# Calculated density of states near the Fermi level, mean nearest-neighbour distance and formation energy for crystals of space group C2/m

The following 14 crystals of space group C2/m were calculated with PBEsol in VASP, and the table reports their density of states near the Fermi level, mean nearest-neighbour distance and formation energy.

| crystal | DOS within 0.2 eV of the Fermi level (states/eV per atom) | mean nearest-neighbour distance (Å) | formation energy (eV/atom) |
|---|---|---|---|
| Zr4HfN5 | 0.32 | 2.2494 | -1.98 |
| AlCo2AuO4 | 0.36 | 1.9157 | -1.08 |
| NbMo3N4 | 0.48 | 2.1599 | -0.79 |
| ZrVNi4 | 0.61 | 2.4670 | -0.30 |
| ZrNbRe2 | 0.55 | 2.7546 | -0.11 |
| Au3BiTe4 | 0.36 | 2.7976 | -0.08 |
| Ag3SbTe4 | 0.40 | 2.8365 | -0.04 |
| Al4Ag | 0.35 | 2.8062 | -0.02 |
| W2Mo5 | 0.57 | 2.7147 | 0.00 |
| Cu5Au2 | 0.29 | 2.5483 | 0.00 |
| FeNiB8 | 0.46 | 1.7531 | 0.05 |
| Pd2RhIr | 1.47 | 2.6976 | 0.09 |
| TaFeSi2Pb2 | 0.59 | 2.6591 | 0.34 |
| Ta5Ag3 | 0.85 | 2.6892 | 0.37 |

The mean nearest-neighbour distances and formation energies listed here do not follow each other in any evident way. The mean nearest-neighbour distance is largest for Ag3SbTe4 and smallest for FeNiB8, with values of 2.8365 Å and 1.7531 Å respectively.